# Computed band gap and effective electron mass for crystals that contain oxygen

The following table contains calculated band gap and effective electron mass for 10 crystals that contain oxygen. The calculations were done with PBEsol in VASP 6.6.1.

| crystal | structure | band gap (eV) | electron mass (mₑ) |
|---|---|---|---|
| GeSnO4 | I4_1/a | 1.2 | 0.16 |
| Cs2Y2S3O | Pm | 1.8 | 0.49 |
| La2ScAlO6 | P4/mcc | 3.3 | 0.67 |
| CaO | rock salt | 3.5 | 0.55 |
| Cs2GePbO4 | C2 | 2.5 | 1.23 |
| Hf2ZnO5 | Cmcm | 3.9 | 0.48 |
| Mg2Zn2SiSnO8 | C2/m | 1.9 | 0.30 |
| SrTi2PbO6 | I4mm | 1.9 | 0.63 |
| HfSiO4 | F-43m | 4.9 | 0.65 |
| Nb2B2SO7 | Cm | 1.1 | 1.83 |

Within this set, the effective electron mass and the band gap vary without any evident connection. Band gaps calculated with PBEsol are usually smaller than measured ones. Whether all of these crystals can be prepared is not something these calculations show. Several exist only as hypothetical structures.